## Computed elastic constant C11, volume per atom and elastic constant C44 of crystals of space group Pm-3m

Here are the elastic constant C11, volume per atom and elastic constant C44 for 13 crystals of space group Pm-3m. All values were calculated with PET-OMAD-S, using UPET.

| crystal | C11 (GPa) | volume per atom (Å³) | C44 (GPa) |
|---|---|---|---|
| ScAl3N4 | 443 | 9.2 | 240.48 |
| YAl3N4 | 377 | 10.3 | 187.04 |
| Sc3AlN4 | 419 | 10.6 | 177.31 |
| Sc3InN4 | 366 | 11.5 | 144.34 |
| NbO | 475 | 12.3 | 88.01 |
| Sc3TlC | 213 | 18.2 | 78.75 |
| InNi3N | 302 | 11.2 | 61.40 |
| CdNi3C | 344 | 11.0 | 58.35 |
| LaRh3B | 272 | 15.2 | 46.78 |
| Sr3SnO | 89 | 26.4 | 39.49 |
| GaCu3N | 185 | 12.0 | 19.69 |
| SrCa3S | 37 | 35.9 | 13.90 |
| Se | 107 | 21.6 | 9.20 |

The elastic constant C44 ranges from 9.20 GPa for Se to 240.48 GPa for ScAl3N4. There is a general tendency for the elastic constant C44 and the elastic constant C11 to rise together, though not in every case. YAl3N4 and NbO go against this. The elastic constant C44 of YAl3N4 is higher (187.04 GPa against 88.01 GPa), but its elastic constant C11 is lower than that of NbO (377 GPa against 475 GPa). For the 3 crystals that contain aluminium, the average elastic constant C44 is 201.61 GPa. For all the others it is 55.99 GPa.